## Effective electron mass, density and band gap of crystals that contain carbon

The table lists the effective electron mass, density and band gap of 16 crystals that contain carbon, calculated with PBE in the unnamed code. The mean atomic mass followed from the formula and was not part of the calculated results. The calculations used PBE, which usually gives slightly larger volumes than measured and hence slightly lower densities.

| crystal | structure | electron mass (mₑ) | density (g/cm³) | mean atomic mass (u) | band gap (eV) |
|---|---|---|---|---|---|
| SiGe2Pb3C6 | P31m | 0.068 | 7.97 | 72.25 | 0.344 |
| HfSiC2 | P6_3mc | 0.328 | 7.20 | 57.65 | 1.026 |
| Hf2Si3C5 | P3m1 | 0.610 | 6.56 | 50.13 | 1.026 |
| Ge3C5 | P-43m | 0.341 | 5.56 | 34.74 | 1.112 |
| ZrCdSeC | P3m1 | 3.731 | 5.25 | 73.65 | 0.933 |
| Si3GeSn2C4 | P1 | 0.285 | 5.11 | 44.23 | 0.816 |
| Cs3KPt2C4 | P3m1 | 0.376 | 5.03 | 87.60 | 1.175 |
| HfSi5C6 | Pm | 0.448 | 4.75 | 32.58 | 1.216 |
| Si2SnC3 | Cm | 0.318 | 4.73 | 35.15 | 0.938 |
| Si4SnC5 | P3m1 | 0.349 | 4.17 | 29.11 | 0.648 |
| Sn2CO6 | C222 | 0.404 | 3.79 | 38.38 | 1.587 |
| PbP2H5CI3 | Amm2 | 0.291 | 3.56 | 55.57 | 0.741 |
| Ge2CO6 | C222 | 0.476 | 3.48 | 28.14 | 3.205 |
| Si10GeC | Cm | 0.313 | 2.70 | 30.46 | 0.332 |
| Si2CO6 | C222 | 0.543 | 2.57 | 18.24 | 5.898 |
| LiC | Immm | 0.602 | 1.34 | 9.48 | 3.312 |

A larger band gap generally went together with a larger effective electron mass. Sn2CO6 was an exception when compared with ZrCdSeC. Its band gap was larger, 1.587 eV against 0.933 eV, and yet its effective electron mass was smaller, 0.404 mₑ against 3.731 mₑ.